### Density, effective electron mass and mean nearest-neighbour distance across crystals of space group R-3m that contain fluorine

The table below lists the density, effective electron mass and mean nearest-neighbour distance of 12 crystals of space group R-3m that contain fluorine, all calculated with PBE in VASP.

```
crystal,density (g/cm³),electron mass (mₑ),mean nearest-neighbour distance (Å)
Cs4PdPtF12,4.48,6.748,2.252
Rb4PdPtF12,4.25,5.001,2.213
K4PdPtF12,3.73,3.889,2.185
Na4PdPtF12,4.00,2.629,2.097
Li4PdPtF12,3.60,2.603,1.972
NaLiBi2F12,3.73,1.074,2.052
CuBiF4,6.50,0.925,2.352
BaPbBr2F2,4.96,0.887,2.901
AgSbF4,5.40,0.766,2.322
NaLiP2F12,2.38,0.735,1.705
LiTlF4,6.15,0.639,2.072
BaSrF4,4.45,0.500,2.574
```

Crystals with a larger mean nearest-neighbour distance mostly have a higher density as well, though not in every case. A case that breaks the pattern is BaSrF4. Its mean nearest-neighbour distance is larger than that of LiTlF4 (2.574 Å vs. 2.072 Å), and still its density is lower, 4.45 g/cm³ against 6.15 g/cm³ for LiTlF4. For Li4PdPtF12 3.60 g/cm³, Na4PdPtF12 4.00 g/cm³, K4PdPtF12 3.73 g/cm³, Rb4PdPtF12 4.25 g/cm³, Cs4PdPtF12 4.48 g/cm³, where only one element is replaced by the next one down its group, the density changes direction along the way.